For 14 crystals that contain cadmium, the table gives the bulk modulus, Poisson's ratio and volume per atom. These are calculated values, obtained with PET-OMat-S in UPET. Some of these crystals exist only on paper, and calculations like these do not show which of them can be made.

```
crystal,structure,bulk modulus (GPa),Poisson's ratio,volume per atom (Å³)
CdO,rock salt,122.67,0.3445,13.691
CdHg5S6,C2,13.98,0.2312,26.171
CdCu2O3,P3m1,110.10,0.4351,13.216
CsCdBr3,cubic perovskite,25.20,0.3020,35.529
MgCdHg3Te5,Imm2,32.91,0.3198,36.327
CdCoC2S6,R-3,56.95,0.3230,17.287
ZnCdAs4,F222,37.08,0.2725,24.455
ZnCdO2,P4/mmm,137.18,0.3440,12.155
MgCd3S4,P-43m,53.76,0.3466,25.355
MgZn3Cd4Te5Se3,Pm,40.45,0.3168,30.915
Cd3HgSe2S2,Pm,47.63,0.3538,28.225
Zn2Cd2SeS3,P3m1,55.96,0.3258,23.983
ZrCdSeO2,P4/mmm,90.17,0.2908,18.842
Cd2Cu3AgI8,C2,15.30,0.2882,35.618
```

If we compare two crystals, the one with the higher bulk modulus will in most cases also have the higher Poisson's ratio. ZrCdSeO2 and Cd3HgSe2S2 go against this. Although ZrCdSeO2 has the higher bulk modulus of the two (90.17 GPa and 47.63 GPa), its Poisson's ratio of 0.2908 is lower than the 0.3538 of Cd3HgSe2S2. The mean Poisson's ratio is 0.3536 for the 4 crystals that contain oxygen and 0.3080 for all the others. The Poisson's ratio is highest for CdCu2O3, at 0.4351, and lowest for CdHg5S6, at 0.2312.